### Calculated formation energy and mean nearest-neighbour distance of crystals that contain selenium

This table holds 12 crystals that contain selenium. Each row gives the formation energy and mean nearest-neighbour distance, calculated with PBE+D3(BJ) in GPAW.

```
crystal,structure,formation energy (eV/atom),mean nearest-neighbour distance (Å)
AlGa9In2Se3S9,P31m,-0.678,2.3908
TiReSe2S2,Pm,-0.730,2.4321
NbW3Se4S4,Pm,-0.824,2.4535
WMoSe2S2,P3m1,-0.796,2.4675
WMo3Se7S,P3m1,-0.691,2.5074
Ti2TeSe2S,Cm,-1.094,2.5084
Nb2Pt3Se9S,P3m1,-0.536,2.5372
TiMoTeSe3,P3m1,-0.732,2.5730
ScSe,wurtzite,-1.179,2.5886
ZrSnSe3S,P3m1,-0.941,2.6566
Hf3Te3Se2S,Cm,-1.130,2.6890
Hf2TeSe3,P2_1/m,-1.199,2.6969
```

The mean nearest-neighbour distance ranges from 2.3908 Å for AlGa9In2Se3S9 to 2.6969 Å for Hf2TeSe3. Crystals with a larger mean nearest-neighbour distance mostly have a lower formation energy.

An exception is Nb2Pt3Se9S against NbW3Se4S4. Its mean nearest-neighbour distance is larger (2.5372 Å against 2.4535 Å), yet its formation energy is higher (−0.536 eV/atom against −0.824 eV/atom). Compare WMo3Se7S with Ti2TeSe2S. The mean nearest-neighbour distance is almost equal (2.5074 Å and 2.5084 Å). The formation energy is not (−0.691 eV/atom and −1.094 eV/atom).